**Calculated density, mean nearest-neighbour distance and density of states near the Fermi level of crystals that contain nitrogen**

For 17 crystals that contain nitrogen, the density, mean nearest-neighbour distance and density of states near the Fermi level were calculated with r2SCAN+rVV10, using VASP 6.6.1, and are collected in the table below. Note on the mass column: these values follow from the formulas and are not calculated results.

| crystal | density (g/cm³) | mean atomic mass (u) | mean nearest-neighbour distance (Å) | DOS within 0.2 eV of the Fermi level (states/eV per atom) |
|---|---|---|---|---|
| Ga4SbN3 (P3m1) | 6.0 | 55.3 | 2.0425 | 0.13 |
| Al3GaSbN3 (P3m1) | 4.5 | 39.3 | 2.0082 | 0.13 |
| HgSiBiN (P3m1) | 8.2 | 112.9 | 2.1173 | 0.14 |
| Ga2In2SbN3 (P3m1) | 6.5 | 66.6 | 2.1151 | 0.14 |
| In2B2AsN3 (Pmm2) | 5.8 | 46.0 | 1.8508 | 0.18 |
| In2B3PN4 (R3m) | 5.6 | 34.9 | 1.7575 | 0.18 |
| GaInAsN (P3m1) | 6.0 | 68.4 | 2.2403 | 0.23 |
| ZrHfCN (P3m1) | 10.0 | 73.9 | 2.2927 | 0.28 |
| HfMoN2 (P-3m1) | 11.6 | 75.6 | 2.2238 | 0.30 |
| Ga2PN (P-3m1) | 5.9 | 46.1 | 2.2817 | 0.31 |
| Cu2NF (P-4m2) | 5.8 | 40.0 | 1.9327 | 0.31 |
| CrN (rock salt) | 6.0 | 33.0 | 2.0914 | 0.32 |
| Hf2AlN (P6_3/mmc) | 10.7 | 99.5 | 2.4038 | 0.33 |
| ZrTa2NbN4 (P2/m) | 11.4 | 75.3 | 2.2016 | 0.38 |
| NbMoN2 (Pmm2) | 8.5 | 54.2 | 2.2031 | 0.39 |
| TaNb4N5 (R-3m) | 9.5 | 62.3 | 2.2035 | 0.47 |
| TcN (NiAs type) | 9.7 | 55.5 | 2.1469 | 0.59 |

The largest mean nearest-neighbour distance belongs to Hf2AlN, at 2.4038 Å. The smallest mean nearest-neighbour distance belongs to In2B3PN4, at 1.7575 Å. There is a general trend in the table. When the mean nearest-neighbour distance is larger, the density is in most cases higher as well. Compare Ga2PN with TcN: the mean nearest-neighbour distance is larger for Ga2PN (2.2817 Å) than for TcN (2.1469 Å), while the density of Ga2PN (5.9 g/cm³) is lower than that of TcN (9.7 g/cm³). This is an exception to the tendency. HfMoN2 and NbMoN2 almost share a mean nearest-neighbour distance (2.2238 Å, 2.2031 Å), while their density values, 11.6 g/cm³ and 8.5 g/cm³, lie clearly apart.